Crystals of space group P4/nmm compared by elastic constant C13, basal-plane thermal expansion coefficient at 300 K and entropy at 298 K

Using UPET 0.3.1 with PET-OMAD-S, we obtained the elastic constant C13, basal-plane thermal expansion coefficient at 300 K and entropy at 298 K of 10 crystals of space group P4/nmm, listed in the table below.

```
crystal  C13 (GPa)  basal-plane thermal expansion coefficient at 300 K (×10⁻⁶/K)  entropy at 298 K (J/(K·mol of atoms))
ZrSiS           74                                                          9.09                                  23.24
ZrSiO           77                                                         10.91                                  21.01
KZnSb           16                                                         13.63                                  44.18
LiBeSb          18                                                         20.70                                  27.64
NaLiS           22                                                         23.04                                  26.27
SrClF           42                                                         31.41                                  32.19
NaZnAs          20                                                         31.88                                  37.38
CsLiSe          14                                                         32.26                                  40.13
BaICl           19                                                         34.06                                  48.23
RbLiSe          15                                                         35.67                                  37.93
```

BaICl reaches the highest entropy at 298 K in the table (48.23 J/(K·mol of atoms)), while ZrSiO has the lowest (21.01 J/(K·mol of atoms)). The entropy at 298 K and the elastic constant C13 tend to move in opposite directions. Where the entropy at 298 K is higher, the elastic constant C13 is mostly lower. An exception appears between BaICl (entropy at 298 K 48.23 J/(K·mol of atoms), elastic constant C13 19 GPa) and RbLiSe (entropy at 298 K 37.93 J/(K·mol of atoms), elastic constant C13 15 GPa). The entropy at 298 K is higher for BaICl, but its elastic constant C13 is higher.